Results for point defects in crystals that contain copper: defect formation energy and density of states near the Fermi level

Scope: 10 point defects in crystals that contain copper. Quantities: defect formation energy and density of states near the Fermi level. All were calculated with PBEsol in GPAW.

| crystal | crystal structure | defect | defect formation energy (eV) | DOS within 0.4 eV of the Fermi level (states/eV per atom) |
|---|---|---|---|---|
| TaAl10Cu | R-3 | C interstitial, cell of 37 atoms | 1.00 | 0.41 |
| Ca2Cu6P5 | I4/mmm | P vacancy (site 3 of 3), cell of 25 atoms | 1.65 | 0.24 |
| CuPt | R-3m | Cu-on-Pt antisite, cell of 32 atoms | -0.03 | 0.50 |
| ZrCuSiAs | P4/nmm | Cu-on-Si antisite, cell of 32 atoms | 0.96 | 0.25 |
| Cu3Ag2Se4 | P-43m | Cu-on-Ag antisite (site 2 of 2), cell of 36 atoms | -0.64 | 0.63 |
| LuCu5 | I-4m2 | Lu vacancy, −2% biaxial strain in the (001) plane, cell of 23 atoms | 2.40 | 0.44 |
| Al4CuAu | I422 | Al-on-Au antisite, cell of 24 atoms | 0.99 | 0.30 |
| Cu6PtRh | P-6m2 | Pt-on-Cu antisite (site 1 of 2), cell of 24 atoms | 0.09 | 0.66 |
| AlCu2Ag2 | I4mm | Al-on-Cu antisite (13-fold site), cell of 25 atoms | -0.72 | 0.26 |
| Al8NiCuMo2 | P4/mmm | Mo vacancy (next to 8 Al and 2 Ni), cell of 23 atoms | 3.06 | 0.39 |

The density of states near the Fermi level does not follow the defect formation energy in any clear way in this set.

Each defect is neutral. Its energy counts atoms as exchanged with the pure elements.